The table lists the mean nearest-neighbour distance and surface energy of 8 films that contain copper. All values were calculated with PET-OMat-S in UPET.

\begin{tabular}{lrrrr}
\hline
crystal & crystal structure & film & mean nearest-neighbour distance (Å) & surface energy (J/m²) \\
\hline
NiCu2Pt(010) & C2/m & 5.3 Å & 2.4840 & 2.0 \\
Al2NiCu(010) & Cm & 5.8 Å & 2.4307 & 1.7 \\
ZnCu6(100) & C2/m & 10.3 Å & 2.5262 & 1.6 \\
SrCu2Sb2(100) & P4/nmm & 6.9 Å & 2.7570 & 0.5 \\
Li4AlCu2Ag(11-20) & R-3m & 6.4 Å & 2.5017 & 0.7 \\
CoCu2Au3Sn6(10-10) & P-3m1 & 10.8 Å & 2.6410 & 0.6 \\
AlNiCu(100) & I4mm & 5.8 Å & 2.4398 & 1.9 \\
Al2CoCu(100) & Pmn2\_1 & 8.3 Å & 2.4529 & 1.4 \\
\hline
\end{tabular}

As a rule, a higher surface energy goes with a smaller mean nearest-neighbour distance in this table. NiCu2Pt(010) and Al2NiCu(010) go against this tendency. The surface energy of NiCu2Pt(010) is higher, at 2.0 J/m² against 1.7 J/m². Yet its mean nearest-neighbour distance is larger, at 2.4840 Å against 2.4307 Å. Among these crystals, the mean nearest-neighbour distance is largest for SrCu2Sb2(100) (2.7570 Å). It is smallest for Al2NiCu(010) (2.4307 Å).